## Crystals of space group Cmmm that contain platinum: calculated transverse speed of sound, longitudinal speed of sound and bulk modulus

For 10 crystals of space group Cmmm that contain platinum, the transverse speed of sound, longitudinal speed of sound and bulk modulus were calculated with SevenNet-0 using SevenNet, and the results are collected in the table below.

```
crystal      transverse speed of sound (km/s)  longitudinal speed of sound (km/s)  bulk modulus (GPa)
Fe2Ni9Pt                                2.394                               5.361                 215
Fe2Ni2Pt3Rh                             2.255                               4.366                 176
Fe2CoPt                                 2.255                               3.786                  92
Fe2PdPt                                 2.193                               4.102                 129
Fe2Ni2PdPt3                             2.114                               4.158                 160
Fe7CoPt8                                1.987                               4.224                 189
YbPd4Pt                                 1.934                               3.984                 131
YbPd3Pt2                                1.896                               3.940                 144
Fe7PdPt8                                1.873                               3.971                 169
Co3PtSi8                                1.286                               5.197                 149
```

Crystals with a higher bulk modulus generally have a higher longitudinal speed of sound as well, although the trend is not without exceptions. Fe7CoPt8 and Co3PtSi8 go against this tendency. Fe7CoPt8 has the higher bulk modulus (189 GPa against 149 GPa), yet its longitudinal speed of sound is lower (4.224 km/s against 5.197 km/s).